**Arsenic-doped crystals that contain tin: change in volume per atom and distance to the site's neighbours**

Listed are 6 arsenic-doped crystals that contain tin with their change in volume per atom and distance to the site's neighbours, as calculated with r2SCAN in GPAW.

| crystal | crystal structure | defect | change in volume (%) | mean distance to neighbours (Å) |
|---|---|---|---|---|
| SiGe4Sn | P3m1 | As-doped, cell of 24 atoms | 0.9 | 2.587 |
| SiGe2Sn | I-42d | As-doped, cell of 32 atoms | 0.7 | 2.575 |
| Si4GeSn3 | P-43m | As-doped, cell of 32 atoms | 0.5 | 2.504 |
| Si2GeSn | R3m | As-doped, cell of 28 atoms | -0.9 | 2.440 |
| Si3Sn | P-4m2 | As-doped, cell of 32 atoms | -1.7 | 2.448 |
| Si5Sn | P3m1 | As-doped, cell of 24 atoms | -2.5 | 2.428 |

A larger distance to the site's neighbours generally goes with a larger change in volume per atom in this set. One exception is As-doped Si3Sn compared with As-doped Si2GeSn: its distance to the site's neighbours is larger (2.448 Å against 2.440 Å), but its change in volume per atom is smaller (-1.7 % against -0.9 %). The change in volume per atom is largest for As-doped SiGe4Sn, at 0.9 %, and smallest for As-doped Si5Sn, at -2.5 %.